Calculated values of maximum zone-centre phonon frequency without LO shift and longitudinal speed of sound are given below for 11 crystals that contain nickel. All were obtained with EAM using LAMMPS 22 Jul 2025.

| crystal | max. phonon at Γ, no LO shift (cm⁻¹) | longitudinal speed of sound (km/s) |
|---|---|---|
| FeNi2Au (R-3m) | 268.32 | 3.9 |
| Fe2NiPt (R-3m) | 278.33 | 4.1 |
| CoNiPt2 (Cmmm) | 246.50 | 4.3 |
| Co5Ni2Pt3 (P3m1) | 311.39 | 4.5 |
| NiPd (Pmmn) | 253.75 | 4.6 |
| CoNi2Pt (C2/m) | 293.80 | 4.6 |
| Ni3Pd (P-6m2) | 286.68 | 4.7 |
| Fe2CoNi2 (I4mm) | 289.57 | 5.1 |
| Co3Ni3Cu2 (P4mm) | 310.07 | 5.5 |
| CoNi2Cu (Pmm2) | 310.65 | 5.5 |
| NiMo2 (I4/mcm) | 341.58 | 6.5 |

Crystals with a higher maximum zone-centre phonon frequency without LO shift tend to have a higher longitudinal speed of sound as well. This tendency is not followed by Co5Ni2Pt3 and Fe2CoNi2. Although Co5Ni2Pt3 has the higher maximum zone-centre phonon frequency without LO shift (311.39 cm⁻¹ against 289.57 cm⁻¹), its longitudinal speed of sound is lower (4.5 km/s against 5.1 km/s). A mean longitudinal speed of sound of 4.4 km/s is found for the 4 crystals that contain platinum, compared with 5.1 km/s for the remainder.